The table lists the band gap, ionisation energy and electron affinity of 7 sheets that contain sulfur, calculated with MS2 in GPAW 26.7.0. Structure relaxation had been done earlier with r2SCAN.

```
crystal,band gap (eV),ionisation energy (eV),electron affinity (eV)
Ga8Se5S3,2.490,6.153,3.66
Hf2TeSeS2,0.638,5.591,4.95
MoSeS,1.509,5.793,4.28
Ga8Te2Se5S,2.172,5.870,3.70
VSeS,0.518,6.040,5.52
HfSeS,1.110,6.137,5.03
WSeS,1.667,5.533,3.87
```

- Crystals with a larger band gap mostly had a smaller electron affinity.
- HfSeS (band gap 1.110 eV, electron affinity 5.03 eV) and Hf2TeSeS2 (band gap 0.638 eV, electron affinity 4.95 eV) did not fit: the crystal with the larger band gap had the larger electron affinity.
- Of all entries, Ga8Se5S3 gave the largest band gap (2.490 eV) and VSeS the smallest (0.518 eV).